The following table presents the outward shift of the neighbours, maximum gap near the Fermi level and maximum shift of a host atom of 13 point defects in crystals that contain manganese, as calculated with PBE using GPAW.

```
crystal     crystal structure                                      defect  mean outward shift of neighbours (Å)  max. gap near the Fermi level (eV)  max. shift of a host atom (Å)
Ti3MnO8                P6_3mc         Mn-on-Ti antisite, cell of 24 atoms                                -0.031                               1.530                           0.07
Rb3Mn2Cl7              I4/mmm  Cl vacancy (site 2 of 3), cell of 23 atoms                                 0.335                               1.090                           0.34
MnZnF4                   Cmmm                Mn vacancy, cell of 23 atoms                                 0.154                               1.084                           0.28
MnCoF4                   Cmm2         Mn-on-Co antisite, cell of 24 atoms                                 0.048                               0.784                           0.05
MnCO3                    R-3c                 C vacancy, cell of 39 atoms                                 0.446                               0.700                           0.50
MnSe                     R-3m                Se vacancy, cell of 27 atoms                                -0.552                               0.646                           1.81
MnGa2S4                   I-4  Ga vacancy (site 1 of 2), cell of 34 atoms                                 0.109                               0.641                           0.13
MnS                      R-3m                 S vacancy, cell of 27 atoms                                -0.241                               0.569                           0.64
LiMn2InTe4              I-42m                Mn vacancy, cell of 31 atoms                                -0.064                               0.487                           0.13
Mn6TeSe5                  R32  Se vacancy (site 2 of 2), cell of 23 atoms                                 0.212                               0.367                           0.24
MnCr2S4                spinel                Mn vacancy, cell of 27 atoms                                 0.008                               0.306                           0.08
Sc2MnSe4               spinel                Sc vacancy, cell of 27 atoms                                 0.069                               0.296                           0.11
Mn2AsPS6                    –         Mn vacancy, sheet, cell of 29 atoms                                 0.247                               0.241                           0.34
```

The largest maximum gap near the Fermi level in the table belongs to the Mn-on-Ti antisite in Ti3MnO8, with 1.530 eV. The smallest maximum gap near the Fermi level is that of the Mn vacancy in Mn2AsPS6, with 0.241 eV. Within this table, the maximum gap near the Fermi level and the outward shift of the neighbours show no clear relation to each other. On average, the maximum gap near the Fermi level is 0.439 eV for the 4 crystals that contain sulfur and 0.776 eV for the others. The crystals the Se vacancy in MnSe and the Ga vacancy in MnGa2S4 are almost equal in maximum gap near the Fermi level (0.646 eV and 0.641 eV) but distinctly different in outward shift of the neighbours (-0.552 Å and 0.109 Å).